Below are the maximum zone-centre phonon frequency without LO shift, density and minimum optical phonon frequency of 9 crystals that contain sulfur, obtained from r2SCAN+rVV10 calculations in the unnamed code.

| crystal | structure | max. phonon at Γ, no LO shift (cm⁻¹) | density (g/cm³) | min. optical phonon at Γ (cm⁻¹) |
|---|---|---|---|---|
| GaTlSeS | P-6m2 | 319.0 | 6.2 | 18.5 |
| MgCdS2 | P3m1 | 334.6 | 3.5 | 62.1 |
| As2S3 | C2/m | 354.6 | 3.7 | 58.6 |
| GaS | R-3m | 365.8 | 3.9 | 75.6 |
| TiSnSeS3 | P3m1 | 370.4 | 4.3 | 27.2 |
| HgGeS | P3m1 | 378.4 | 6.8 | 22.3 |
| ReWTeS3 | P2_1/m | 407.4 | 8.2 | 20.2 |
| PbSO | P4/nmm | 522.9 | 8.2 | -104.1 |
| PbSO4 | Pmn2_1 | 1125.8 | 5.8 | 28.9 |

The minimum optical phonon frequency broadly decreases as the density increases across the table. The trend does not hold for GaS relative to MgCdS2. The density is higher for GaS (3.9 g/cm³) than for MgCdS2 (3.5 g/cm³), while the minimum optical phonon frequency is higher for GaS (75.6 cm⁻¹) than for MgCdS2 (62.1 cm⁻¹).

The phonon frequencies listed here follow the usual convention: imaginary frequencies appear as negative values, and their presence means the structure is not stable as given. Not all of these crystals need be realizable, since calculations of this kind do not address synthesis, and some exist only on paper.